In this round I calculated minimum direct gaps for 9 crystals of space group I-4 using GPAW with PBEsol+D3(BJ), and I list the values here. For the structures I used geometries previously relaxed with PBEsol. I list the mean atomic mass for reference. It comes from the chemical formula, not from the calculations.

| crystal | mean atomic mass (u) | minimum direct gap (eV) |
|---|---|---|
| Al2AsPO8 | 23.99 | 4.72 |
| Ga2CdS4 | 54.30 | 2.20 |
| Al2CdSe4 | 68.89 | 2.02 |
| Mg2SiSnP4 | 39.91 | 1.63 |
| Ga2CdSe4 | 81.11 | 1.38 |
| Mg2SiSnAs4 | 61.89 | 0.99 |
| AlInHgTe4 | 121.83 | 0.97 |
| AlHgBiTe4 | 135.28 | 0.95 |
| Mg2SiSnSb4 | 85.31 | 0.66 |

I see a general tendency for a higher mean atomic mass to go with a smaller minimum direct gap. The trend fails for Ga2CdS4 and Mg2SiSnP4. Ga2CdS4 leads in mean atomic mass, 54.30 u to 39.91 u, and yet its minimum direct gap of 2.20 eV is larger than the 1.63 eV of Mg2SiSnP4.

Of the crystals in the table, Al2AsPO8 has the largest minimum direct gap (4.72 eV) and Mg2SiSnSb4 the smallest minimum direct gap (0.66 eV). In the series Mg2SiSnP4 1.63 eV, Mg2SiSnAs4 0.99 eV, Mg2SiSnSb4 0.66 eV, only one element changes, moving down a group, and the minimum direct gap falls at each step.